**Crystals with the rock-salt structure that contain nitrogen: density of states near the Fermi level, Fermi velocity and lattice parameter a**

For each of 6 crystals with the rock-salt structure that contain nitrogen, the table gives density of states near the Fermi level, Fermi velocity and lattice parameter a. The values come from calculations with PBE, carried out in the unnamed code.

```json
[
  {"crystal": "HfN", "DOS within 0.2 eV of the Fermi level (states/eV per atom)": 0.3, "mean Fermi velocity (×10⁵ m/s)": 10.65, "a (Å)": 4.5480},
  {"crystal": "ZrN", "DOS within 0.2 eV of the Fermi level (states/eV per atom)": 0.3, "mean Fermi velocity (×10⁵ m/s)": 9.99, "a (Å)": 4.5947},
  {"crystal": "TiN", "DOS within 0.2 eV of the Fermi level (states/eV per atom)": 0.4, "mean Fermi velocity (×10⁵ m/s)": 7.00, "a (Å)": 4.2468},
  {"crystal": "MoN", "DOS within 0.2 eV of the Fermi level (states/eV per atom)": 0.9, "mean Fermi velocity (×10⁵ m/s)": 5.85, "a (Å)": 4.3349},
  {"crystal": "CrN", "DOS within 0.2 eV of the Fermi level (states/eV per atom)": 1.2, "mean Fermi velocity (×10⁵ m/s)": 2.14, "a (Å)": 4.1437},
  {"crystal": "FeN", "DOS within 0.2 eV of the Fermi level (states/eV per atom)": 1.3, "mean Fermi velocity (×10⁵ m/s)": 2.96, "a (Å)": 4.0610}
]
```

Crystals with a higher density of states near the Fermi level tend to have a smaller lattice parameter a. The tendency does not hold in every case. Compare MoN and TiN: the former has the higher density of states near the Fermi level (0.9 states/eV per atom against 0.4 states/eV per atom), but its lattice parameter a is larger (4.3349 Å against 4.2468 Å). The largest lattice parameter a in the table belongs to ZrN (4.5947 Å), the smallest lattice parameter a to FeN (4.0610 Å).